For 6 crystals of space group P4/mmm that contain iodine, the lattice parameters a were computed with PBE+D3(BJ). The program used was GPAW. The table summarises the results. We should point out that the mean atomic mass is simply obtained from the formula and was not calculated.

| crystal | a (Å) | mean atomic mass (u) |
|---|---|---|
| MgI2 | 5.565 | 93 |
| CoI2 | 5.184 | 104 |
| K2CaH2I2 | 4.636 | 53 |
| CuI2 | 5.209 | 106 |
| MnI2 | 5.464 | 103 |
| Rb5PI2 | 6.082 | 89 |

Of the crystals in the table, Rb5PI2 has the largest lattice parameter a, 6.082 Å, and K2CaH2I2 has the smallest, 4.636 Å. For the crystals listed, mean atomic mass and lattice parameter a appear to be unrelated.